The table below lists mean nearest-neighbour distance, bulk modulus and elastic constant C13 for 10 crystals of space group P-6m2, calculated with EAM in LAMMPS 22 Jul 2025.

```
crystal  mean nearest-neighbour distance (Å)  bulk modulus (GPa)  C13 (GPa)
Ag3Pd                                   2.83                 113         72
AgAu2Pt                                 2.82                 150        109
Au2PdPt                                 2.81                 190        148
FePd9                                   2.70                 186        127
FePt9                                   2.68                 260        194
Fe2Pd                                   2.60                 137         83
Fe9Ni                                   2.55                 110         52
Fe2CoPd                                 2.53                 155         99
FeCo2Ni                                 2.51                 166         94
FeNi9                                   2.49                 152         72
```

The elastic constant C13 ranges from 52 GPa for Fe9Ni to 194 GPa for FePt9. A higher bulk modulus mostly goes together with a higher elastic constant C13 in this table. FeCo2Ni and AgAu2Pt do not follow the tendency. The bulk modulus is 166 GPa for FeCo2Ni and 150 GPa for AgAu2Pt, so higher for FeCo2Ni, while the elastic constant C13 of FeCo2Ni (94 GPa) is lower than that of AgAu2Pt (109 GPa). The 3 crystals that contain platinum have a mean elastic constant C13 of 150 GPa. The others have a mean of 86 GPa. The elastic constant C13 grows at each step of the series FeNi9 72 GPa, FePd9 127 GPa, FePt9 194 GPa, in which one element descends its group.